**Formation energy and mean nearest-neighbour distance for a set of crystals of space group P4/mmm that contain sulfur**

For 13 crystals of space group P4/mmm that contain sulfur, formation energy and mean nearest-neighbour distance were computed at the SevenNet-l3i5 level using SevenNet and are summarized in the table.

| crystal | formation energy (eV/atom) | mean nearest-neighbour distance (Å) |
|---|---|---|
| Hg2TeS | 0.053 | 2.9085 |
| Cd4Te2SeS | -0.352 | 2.8743 |
| Sn4TeSe2S | -0.368 | 2.9559 |
| Zn6TeSe2S3 | -0.372 | 2.5605 |
| Pb2TeS | -0.402 | 3.1492 |
| Sn2SeS | -0.411 | 2.9751 |
| NaBiS2 | -0.650 | 2.7776 |
| LaYGa2S6 | -0.921 | 2.5351 |
| Mg4Te2SeS | -0.977 | 2.7488 |
| CaRuSO2 | -1.261 | 2.2053 |
| Ca2ZnCdS4 | -1.271 | 2.7742 |
| TiPbSO2 | -1.723 | 2.2470 |
| HfPbSO2 | -2.007 | 2.3381 |

Pb2TeS has the largest mean nearest-neighbour distance in the table (3.1492 Å), and CaRuSO2 has the smallest mean nearest-neighbour distance (2.2053 Å). Crystals with a higher formation energy tend to have a larger mean nearest-neighbour distance. Hg2TeS deviates from this trend: its formation energy (0.053 eV/atom) exceeds that of Pb2TeS (-0.402 eV/atom), yet its mean nearest-neighbour distance (2.9085 Å) is smaller than that of Pb2TeS (3.1492 Å). The tendency is also broken by Cd4Te2SeS relative to Sn2SeS: formation energy of -0.352 eV/atom against -0.411 eV/atom, but mean nearest-neighbour distance of 2.8743 Å against 2.9751 Å, so the mean nearest-neighbour distance of Cd4Te2SeS is smaller despite its higher formation energy. Formation energy is almost the same for CaRuSO2 and Ca2ZnCdS4 (-1.261 eV/atom, -1.271 eV/atom), whereas their mean nearest-neighbour distance values are 2.2053 Å and 2.7742 Å.